**Calculated ionisation energy and electron affinity of films that contain arsenic**

Calculations with PBE+D3(BJ) in PySCF gave the ionisation energy and electron affinity of 8 films that contain arsenic, which are collected in this table. The geometries used here came from an earlier relaxation with PBEsol.

| crystal | crystal structure | film | ionisation energy (eV) | electron affinity (eV) |
|---|---|---|---|---|
| In2SbAs(110) | – | 9 Å, Sb at the surface | 4.4 | 3.739 |
| AsP(11-20) | R3m | 12.7 Å | 4.7 | 4.622 |
| In2AsN(110) | – | 9 Å, N at the surface | 4.8 | 4.668 |
| In3SbAsP(11-20) | P3m1 | 6.5 Å | 4.8 | 4.425 |
| InAs(110) | – | 9 Å, As at the surface | 4.9 | 4.000 |
| In2AsP(110) | – | 9 Å, P at the surface | 5.2 | 4.262 |
| Al2AsP(010) | Pmc2_1 | 6.8 Å | 5.2 | 3.818 |
| Al2B3As5(11-20) | R3m | 3.6 Å | 5.3 | 3.825 |

No crystal in the table had an ionisation energy above that of Al2B3As5(11-20), which was 5.3 eV, or below that of In2SbAs(110), which was 4.4 eV. The ionisation energies did not follow the electron affinities in any clear way.